For 9 point defects in crystals that contain lithium, the table reports the maximum gap near the Fermi level, outward shift of the neighbours and maximum shift of a host atom, computed at the LDA level in VASP.

```
crystal    crystal structure                                      defect  max. gap near the Fermi level (eV)  mean outward shift of neighbours (Å)  max. shift of a host atom (Å)
LiAlO2                  R-3m                 O vacancy, cell of 27 atoms                                 4.3                                 0.011                            0.1
LiNbO3                   R3c         Li-on-Nb antisite, cell of 40 atoms                                 3.3                                 0.116                            0.2
Li2MnO3                 C2/m  Li vacancy (site 3 of 3), cell of 35 atoms                                 1.3                                 0.044                            0.1
Li2TaSbO6                 R3  Li vacancy (site 1 of 2), cell of 39 atoms                                 3.2                                 0.112                            0.1
Li6BrCl5                P2/m  Li vacancy (site 4 of 4), cell of 23 atoms                                 6.1                                 0.055                            0.2
Li2TaNbO6                 R3                Nb vacancy, cell of 39 atoms                                 2.4                                 0.259                            0.6
LiAsO3                   R-3                Li vacancy, cell of 39 atoms                                 3.8                                 0.034                            0.1
Li3ClO                 Pm-3m                 O vacancy, cell of 39 atoms                                 2.9                                 0.060                            0.1
LiZnP           half-Heusler         Li-on-Zn antisite, cell of 24 atoms                                 1.1                                 0.026                            0.0
```

A larger maximum shift of a host atom goes, for most of the crystals, with a larger outward shift of the neighbours. The Li vacancy in Li6BrCl5 and the Li vacancy in Li2TaSbO6 run against the tendency: with a maximum shift of a host atom of 0.2 Å against 0.1 Å, the Li vacancy in Li6BrCl5 has the larger maximum shift of a host atom, whereas its outward shift of the neighbours, 0.055 Å against 0.112 Å, is smaller.